The minimum direct gaps tabulated here were calculated for 19 crystals that contain scandium. The calculations used optB88-vdW and were run in VASP 6.6.1. Each structure had already been relaxed with r2SCAN, and these calculations were performed on the resulting geometries. Mean atomic masses are included for reference. They are fixed by the composition and do not come from the calculations.

```json
[
  {"crystal": "ScBO3", "structure": "R-3c", "mean atomic mass (u)": 20.75, "minimum direct gap (eV)": 4.221},
  {"crystal": "Sc2Si2O7", "structure": "C2/m", "mean atomic mass (u)": 23.46, "minimum direct gap (eV)": 4.551},
  {"crystal": "Sc2AlGaO6", "structure": "Cm", "mean atomic mass (u)": 28.26, "minimum direct gap (eV)": 2.805},
  {"crystal": "MgSc2GeO6", "structure": "P2_1/c", "mean atomic mass (u)": 28.28, "minimum direct gap (eV)": 4.466},
  {"crystal": "Sc2AlGaN4", "structure": "P3m1", "mean atomic mass (u)": 30.33, "minimum direct gap (eV)": 2.807},
  {"crystal": "ScGaO3", "structure": "Cm", "mean atomic mass (u)": 32.54, "minimum direct gap (eV)": 2.951},
  {"crystal": "YScO3", "structure": "R-3c", "mean atomic mass (u)": 36.37, "minimum direct gap (eV)": 3.812},
  {"crystal": "YScO3", "structure": "Cm", "mean atomic mass (u)": 36.37, "minimum direct gap (eV)": 3.879},
  {"crystal": "Sc2TaNbO8", "structure": "P2", "mean atomic mass (u)": 40.98, "minimum direct gap (eV)": 3.663},
  {"crystal": "ScInO3", "structure": "Cm", "mean atomic mass (u)": 41.55, "minimum direct gap (eV)": 2.577},
  {"crystal": "LaScGa2O6", "structure": "I-42m", "mean atomic mass (u)": 41.93, "minimum direct gap (eV)": 3.188},
  {"crystal": "ScInCu2O4", "structure": "P-3m1", "mean atomic mass (u)": 43.86, "minimum direct gap (eV)": 1.198},
  {"crystal": "ScAlIn2N4", "structure": "I-4m2", "mean atomic mass (u)": 44.70, "minimum direct gap (eV)": 1.137},
  {"crystal": "ScTaO4", "structure": "P2/c", "mean atomic mass (u)": 48.32, "minimum direct gap (eV)": 4.157},
  {"crystal": "Sr2ScTaO6", "structure": "P4/mmm", "mean atomic mass (u)": 49.71, "minimum direct gap (eV)": 1.478},
  {"crystal": "YScIn2N4", "structure": "I-4m2", "mean atomic mass (u)": 52.44, "minimum direct gap (eV)": 1.258},
  {"crystal": "Ba2ScTaO6", "structure": "P4/mmm", "mean atomic mass (u)": 59.66, "minimum direct gap (eV)": 1.245},
  {"crystal": "ScPb2SbO6", "structure": "P4/mmm", "mean atomic mass (u)": 67.71, "minimum direct gap (eV)": 2.356},
  {"crystal": "LaScSe3", "structure": "Pnma", "mean atomic mass (u)": 84.16, "minimum direct gap (eV)": 1.272}
]
```

The minimum direct gap ranges from 1.137 eV for ScAlIn2N4 up to 4.551 eV for Sc2Si2O7. As a rule, though not without exceptions, the crystals with a larger minimum direct gap are those with a lower mean atomic mass. One departure from the trend involves ScTaO4 and Sc2AlGaO6. The minimum direct gap is 4.157 eV for ScTaO4 and 2.805 eV for Sc2AlGaO6, whereas the mean atomic mass is 48.32 u and 28.26 u respectively, so the mean atomic mass of ScTaO4 is higher despite its larger minimum direct gap. ScBO3 and ScTaO4 are practically level in minimum direct gap, with 4.221 eV and 4.157 eV, yet their mean atomic mass differs clearly, being 20.75 u for the former and 48.32 u for the latter.